Below are LDA results for 14 films that contain gallium. The calculations were run in CP2K and give the ionisation energy and minimum direct gap of each crystal. Structural relaxation was done separately, using r2SCAN.

| crystal | crystal structure | film | ionisation energy (eV) | minimum direct gap (eV) |
|---|---|---|---|---|
| GaInF6(11-20) | R-3 | 10.3 Å | 10.05 | 3.12 |
| ScGaO3(001) | Pnma | 5.0 Å | 6.90 | 2.85 |
| GaAlN2(100) | Pca2_1 | 13.6 Å | 5.94 | 2.32 |
| Ga3AlN4(010) | Cm | 7.9 Å | 6.04 | 1.89 |
| Al2GaInN4(010) | Cm | 8.1 Å | 5.76 | 1.49 |
| Al2GaInSbAs3(010) | Cm | 8.3 Å | 5.14 | 1.29 |
| Ga2O3(001) | C2/m | 22.6 Å | 7.16 | 1.08 |
| ScGaCu2O4(11-20) | P-3m1 | 6.2 Å | 4.90 | 1.04 |
| GaInSb2(11-20) | R3m | 8.9 Å | 4.74 | 0.81 |
| AlGaInAs3(10-10) | P6_3mc | 10.6 Å | 4.92 | 0.77 |
| Al2Ga3As5(100) | I-4m2 | 6.0 Å | 5.22 | 0.69 |
| GaTlTe2(100) | I4/mcm | 12.5 Å | 5.49 | 0.64 |
| AlGa2In2P5(11-20) | R3m | 6.0 Å | 5.59 | 0.63 |
| GaIn2Sb3(010) | Imm2 | 13.5 Å | 4.58 | 0.25 |

The minimum direct gap of GaInF6(11-20) is the largest in this set, at 3.12 eV. At the other end, GaIn2Sb3(010) has a minimum direct gap of 0.25 eV. The ionisation energy generally increases with the minimum direct gap. This holds for most, though not necessarily all, of the crystals. The trend does not hold for ScGaCu2O4(11-20) and AlGa2In2P5(11-20). ScGaCu2O4(11-20) has a larger minimum direct gap than AlGa2In2P5(11-20) (1.04 eV and 0.63 eV). Its ionisation energy of 4.90 eV is still lower than the 5.59 eV of AlGa2In2P5(11-20). Another exception is found for GaAlN2(100) and Ga2O3(001). The minimum direct gap of GaAlN2(100) is larger, at 2.32 eV compared with 1.08 eV for Ga2O3(001). Yet the ionisation energy of GaAlN2(100) is lower, at 5.94 eV compared with 7.16 eV.